Results for crystals that contain germanium: formation energy, density and mean nearest-neighbour distance

For 9 crystals that contain germanium, the formation energy, density and mean nearest-neighbour distance were calculated with revPBE in GPAW. The values are collected in the following table. The mean atomic mass requires no calculation, since it is determined by the formula alone.

```
crystal  structure  mean atomic mass (u)  formation energy (eV/atom)  density (g/cm³)  mean nearest-neighbour distance (Å)
GeO2        P6_222                  34.9                       −1.39              3.3                                 1.77
Ge3N4        Fd-3m                  39.1                        0.23              6.2                                 1.96
ZnGeP2       I-42d                  50.0                       −0.23              4.0                                 2.38
Si3Ge         Imm2                  39.2                        0.03              3.0                                 2.39
Si5Ge3       P-43m                  44.8                        0.03              3.4                                 2.41
SiGe7        P-43m                  67.1                        0.02              4.7                                 2.48
SiGe2Sn      P-4m2                  73.0                        0.08              4.6                                 2.53
ScAuGe      P6_3mc                 104.9                       −0.72              9.0                                 2.71
YGe2Pb2      P-3m1                 129.7                       −0.27              7.2                                 2.91
```

The table shows a tendency for the mean nearest-neighbour distance to be larger in crystals whose mean atomic mass is higher. The trend does not hold for ZnGeP2 and Si3Ge. Although the mean atomic mass of ZnGeP2 is higher, at 50.0 u compared with 39.2 u, its mean nearest-neighbour distance is smaller: 2.38 Å against 2.39 Å.